The table below lists the calculated density, volume per atom and formation energy of 11 crystals of space group P3, obtained with SevenNet-l3i5 in SevenNet 0.13.0.

| crystal | density (g/cm³) | volume per atom (Å³) | formation energy (eV/atom) |
|---|---|---|---|
| Mg4Ta2O9 | 5.846 | 11.42 | −2.569 |
| Si3GeO8 | 2.363 | 16.68 | −2.488 |
| Si3SnO8 | 2.550 | 17.96 | −2.401 |
| SrAlGaGe2O8 | 3.790 | 15.42 | −2.234 |
| Si2GeSnO8 | 2.796 | 18.58 | −2.103 |
| SiGe2SnO8 | 3.052 | 19.04 | −1.799 |
| SiGeSn2O8 | 3.114 | 20.71 | −1.726 |
| K3SO2 | 2.150 | 23.34 | −1.054 |
| AlGaI6O18 | 4.838 | 15.13 | −0.745 |
| Ta3Nb3C2N | 11.282 | 14.06 | −0.664 |
| Ta3V3C2N | 10.932 | 12.38 | −0.618 |

At the top of the range stands Ta3Nb3C2N, with a density of 11.282 g/cm³. At the bottom stands K3SO2, with 2.150 g/cm³. Volume per atom and density tend to move in opposite directions here, a larger volume per atom mostly coming with a lower density.

Compare SiGeSn2O8 with Si3GeO8. With 20.71 Å³ against 16.68 Å³, SiGeSn2O8 has the larger volume per atom, and still its density is higher: 3.114 g/cm³ against 2.363 g/cm³. Why is SiGeSn2O8 denser than Si3GeO8 despite its larger volume per atom? Its atoms are heavier on average (38.8 u against 23.7 u), and since density is mean atomic mass over volume per atom, this outweighs the extra volume.